The table below lists the maximum atomic spin moment and gap between filled and empty levels of 12 phosphorus-doped crystals that contain oxygen, calculated with PBE in VASP.

| crystal | crystal structure | defect | max. spin moment of an atom (μB) | gap between filled and empty levels (eV) |
|---|---|---|---|---|
| LiCoO2 | R-3m | P-doped, cell of 28 atoms | 0.196 | 0.000 |
| Y2O3 | C2/m | P-doped, cell of 30 atoms | 0.299 | 0.271 |
| Mg2GeO4 | P-3m1 | P-doped, cell of 28 atoms | 0.301 | 0.410 |
| ScGa2InO6 | P-3m1 | P-doped, cell of 30 atoms | 0.312 | 0.000 |
| LaYTa2O8 | P2 | P-doped, cell of 24 atoms | 0.314 | 0.343 |
| ZrHf3O8 | P1 | P-doped, cell of 24 atoms | 0.316 | 0.584 |
| YInO3 | R32 | P-doped, cell of 30 atoms | 0.322 | 0.209 |
| GaInO3 | P6_3/mmc | P-doped, cell of 30 atoms | 0.323 | 0.078 |
| LiMgVO4 | Cmcm | P-doped, cell of 28 atoms | 0.331 | 0.000 |
| ZrHfTi2O8 | Pmm2 | P-doped, cell of 24 atoms | 0.342 | 0.766 |
| SiO2 | C2 | P-doped, cell of 24 atoms | 0.370 | 1.490 |
| MnO2 | P4_2nm | P-doped, cell of 36 atoms | 3.364 | 0.000 |

No consistent pattern links the gap between filled and empty levels to the maximum atomic spin moment among these crystals.